**Calculated outward shift of the neighbours, maximum shift of a host atom and defect formation energy of point defects in crystals that contain titanium**

For 17 point defects in crystals that contain titanium, the table gives the outward shift of the neighbours, maximum shift of a host atom and defect formation energy as calculated with PET-OMAD-S in UPET.

| crystal | crystal structure | defect | mean outward shift of neighbours (Å) | max. shift of a host atom (Å) | defect formation energy (eV) |
|---|---|---|---|---|---|
| TiNbAl12W2 | I4/mmm | Nb-on-W antisite, cell of 32 atoms | 0.012 | 0.016 | −1.1 |
| Ti3NbCN3 | R3m | Ti-on-Nb antisite, cell of 32 atoms | −0.037 | 0.041 | −1.1 |
| Ti | fcc | Ti vacancy, cell of 26 atoms | 0.043 | 0.043 | 1.6 |
| HfTiB4 | P6/mmm | B vacancy, cell of 23 atoms | 0.053 | 0.053 | 2.9 |
| TiTaNbC3 | P3m1 | Nb vacancy, cell of 23 atoms | 0.022 | 0.059 | 5.8 |
| TiNbCN | P-6m2 | Nb vacancy (next to 5 C), cell of 35 atoms | 0.019 | 0.060 | 5.3 |
| TiTa2Nb2N5 | I4/mmm | N vacancy (next to 2 Ta and 4 Ti), cell of 49 atoms | −0.012 | 0.062 | 2.6 |
| TiNbC2 | R-3m | Ti vacancy, cell of 27 atoms | 0.049 | 0.074 | 7.1 |
| Ti3NbC2 | Imm2 | Nb vacancy, cell of 23 atoms | 0.056 | 0.088 | 4.4 |
| HfTiCN | R3m | Hf vacancy, cell of 63 atoms | 0.059 | 0.088 | 5.6 |
| Ti2CN | R-3m | C vacancy, cell of 27 atoms | 0.095 | 0.096 | 1.2 |
| TiPt | Pmma | Ti-on-Pt antisite, cell of 32 atoms | 0.047 | 0.131 | 0.0 |
| Ti5Te4 | I4/m | Ti-on-Te antisite, cell of 27 atoms | −0.080 | 0.176 | 4.4 |
| TiPtSi2 | Pm | Pt vacancy (next to 4 Pt and 6 Si), cell of 31 atoms | −0.076 | 0.242 | 2.0 |
| Ti2NiPtSi2 | Pmn2_1 | Pt vacancy, cell of 23 atoms | −0.071 | 0.309 | 2.9 |
| TiPdSi2 | Pmn2_1 | Ti-on-Si antisite (next to 4 Pd, 4 Si and 3 Ti), cell of 32 atoms | 0.034 | 0.311 | −0.3 |
| TiSiC2 | P6_3mc | Si vacancy, cell of 31 atoms | 0.615 | 1.847 | 4.9 |

Sorting by the maximum shift of a host atom does not give any clear pattern in the defect formation energy. Mean maximum shift of a host atom: 0.677 Å for the 4 crystals that contain silicon, 0.076 Å for the rest.

The defects considered carry no charge, and the reference for exchanged atoms is the pure elements.